Crystals of space group Pm-3m that contain oxygen: lattice parameter a, Drude plasma energy and phonon-limited resistivity at 300 K

Included here are 14 crystals of space group Pm-3m that contain oxygen, each with its lattice parameter a, Drude plasma energy and phonon-limited resistivity at 300 K. The calculations were carried out in the unnamed code at the PBEsol level.

| crystal | a (Å) | Drude plasma energy (eV) | resistivity from phonons at 300 K (μΩ cm) |
|---|---|---|---|
| Lu4O | 4.72 | 3.96 | 50.96 |
| Y4O | 4.88 | 3.78 | 50.36 |
| La4O | 5.10 | 5.02 | 40.44 |
| Sr3MgO | 5.24 | 2.89 | 39.97 |
| La3YO | 5.09 | 4.16 | 29.98 |
| Y3MgO | 4.78 | 3.41 | 29.22 |
| Ti4O | 4.11 | 4.16 | 25.55 |
| La3GaO | 4.94 | 4.18 | 24.45 |
| MgSc3O | 4.44 | 2.85 | 24.09 |
| La3InO | 5.01 | 3.93 | 21.45 |
| Ca3MgO | 4.92 | 3.59 | 21.11 |
| La3MgO | 5.04 | 4.63 | 20.63 |
| La3AlO | 4.97 | 4.07 | 19.82 |
| Zr4O | 4.50 | 4.84 | 19.03 |

- At 5.24 Å, the lattice parameter a of Sr3MgO is the largest in the table, whereas that of Ti4O, at 4.11 Å, is the smallest.
- Within this table, Drude plasma energy and lattice parameter a show no clear relationship.
- Ti4O and La3GaO have nearly the same Drude plasma energy (4.16 eV and 4.18 eV) but clearly different values of lattice parameter a (4.11 Å and 4.94 Å).
- The mean lattice parameter a is 5.03 Å for the 6 crystals that contain lanthanum and 4.70 Å for those that do not.